## Work function, surface energy and density of states near the Fermi level of films that contain germanium, calculated values

Calculations with PBE in VASP 6.6.1 supply the work function, surface energy and density of states near the Fermi level of the 7 films that contain germanium shown below.

| crystal | crystal structure | film | work function (eV) | surface energy (J/m²) | DOS within 0.2 eV of the Fermi level (states/eV per atom) |
|---|---|---|---|---|---|
| CoGe(110) | CsCl type | 4.1 Å | 4.74 | 0.81 | 0.9 |
| Mn2FeGe(100) | Ama2 | 6.2 Å | 4.56 | 1.79 | 1.1 |
| VMoGe4(010) | P2_1/m | 6.9 Å | 4.49 | 1.59 | 0.8 |
| TiVGe4(110) | F222 | 4.3 Å | 4.47 | 0.93 | 0.5 |
| Ge3C(11-20) | P3m1 | 3.6 Å | 4.33 | 0.28 | 0.2 |
| Pd2SiGe(001) | P2_1/m | 6.3 Å | 4.33 | 1.09 | 0.6 |
| YGe(110) | Cmcm | 12.0 Å | 2.48 | 1.49 | 0.7 |

A tendency is apparent: the work function is mostly larger in those crystals where the density of states near the Fermi level is higher. The tendency does not hold for YGe(110) and TiVGe4(110). With a density of states near the Fermi level of 0.7 states/eV per atom, YGe(110) lies above TiVGe4(110) at 0.5 states/eV per atom, yet the work function of YGe(110) is smaller, with 2.48 eV against 4.47 eV.